Films with (110) faces, calculated maximum atomic spin moment and density of states near the Fermi level

Entries: 7 films with (110) faces. For each, maximum atomic spin moment and density of states near the Fermi level as calculated with LDA (VWN) (FLEUR MaX-R8.1). Crystal structures were relaxed with PBEsol before these calculations.

| crystal | crystal structure | film | max. spin moment of an atom (μB) | DOS within 0.2 eV of the Fermi level (states/eV per atom) |
|---|---|---|---|---|
| MnPd(110) | CsCl type | 13.0 Å | 3.97 | 0.5 |
| FePt(110) | P4/mmm | 9.5 Å | 3.05 | 0.9 |
| FeCu(110) | P4/mmm | 8.7 Å | 2.79 | 1.0 |
| MnRh2Re(110) | – | 8 Å, Re at the surface | 2.54 | 1.3 |
| CoNiPt2(110) | Pmmm | 8.6 Å | 1.94 | 1.3 |
| CoNi(110) | P4/mmm | 3.5 Å | 1.79 | 1.7 |
| AlFe(110) | CsCl type | 10.1 Å | 1.73 | 1.0 |

Of all entries, MnPd(110) has the largest maximum atomic spin moment and AlFe(110) the smallest (3.97 μB and 1.73 μB). In most rows a higher density of states near the Fermi level goes with a smaller maximum atomic spin moment. MnRh2Re(110) and AlFe(110) go against the trend. Density of states near the Fermi level: 1.3 states/eV per atom and 1.0 states/eV per atom. Maximum atomic spin moment: 2.54 μB and 1.73 μB, so the maximum atomic spin moment of MnRh2Re(110) is larger.